Below are 17 point defects in crystals that contain aluminium with their defect formation energy and maximum gap near the Fermi level. All values come from PBEsol calculations run in Quantum ESPRESSO.

```
crystal     crystal structure                                                                              defect  defect formation energy (eV)  max. gap near the Fermi level (eV)
GaAlN2                   P3m1                                 N vacancy (next to 1 Al and 3 Ga), cell of 35 atoms                           4.3                                2.45
AlGa2P3                  Imm2                                                   Ga interstitial, cell of 31 atoms                           3.3                                1.05
Al2In2PN3                  Pm  N vacancy (site 1 of 3), −2.4% biaxial strain in the (001) plane, cell of 31 atoms                          -1.1                                0.70
Al2AsP                    R3m       Al-on-As antisite, +1.2% biaxial strain in the (0001) plane, cell of 28 atoms                           3.9                                0.47
ScAl2GaO6                  R3                                                 Ga-on-Sc antisite, cell of 40 atoms                           4.1                                4.31
NaLiAl2Se4             C222_1                                          Al vacancy (site 1 of 2), cell of 31 atoms                           4.4                                1.23
Al2GaIn3N6               P31m                                                        In vacancy, cell of 35 atoms                           6.2                                0.35
AlGaIn2N4                P3m1                                   Ga-on-In antisite (site 2 of 2), cell of 32 atoms                          -1.3                                0.66
ScAlIn2O6                  R3                                                 Al-on-Sc antisite, cell of 40 atoms                           1.6                                2.47
Al2Ga3InN6               P3m1                                   In-on-Ga antisite (site 1 of 3), cell of 36 atoms                           1.4                                0.91
Sc2AlGaO6                  R3                                          Sc vacancy (site 2 of 2), cell of 39 atoms                          12.8                                4.31
Al3SbAs2                 Imm2                                                 Sb-on-As antisite, cell of 30 atoms                           0.7                                0.96
AlGa2N3                Cmc2_1                                           N vacancy (site 1 of 3), cell of 23 atoms                           4.1                                1.99
AlIn2Sb3                I-4m2                                                 Sb-on-In antisite, cell of 30 atoms                           1.4                                0.30
Al2GaInO6                  R3                                   Ga-on-Al antisite (site 2 of 2), cell of 40 atoms                           2.9                                3.03
Ga3AlN4                    Pm                                   Al-on-Ga antisite (site 1 of 3), cell of 32 atoms                          -1.7                                2.47
AlGaIn2O6                  R3                                   Ga-on-In antisite (site 2 of 2), cell of 40 atoms                          -0.5                                2.14
```

No clear trend connects the maximum gap near the Fermi level with the defect formation energy here. At the two ends of the defect formation energy range are the Sc vacancy in Sc2AlGaO6, with 12.8 eV, and the Al-on-Ga antisite in Ga3AlN4, with -1.7 eV. The mean defect formation energy is 6.2 eV for the 3 crystals that contain scandium and 2.0 eV for all others. Energies of the neutral defects here are computed for atoms taken from or given to the pure elements.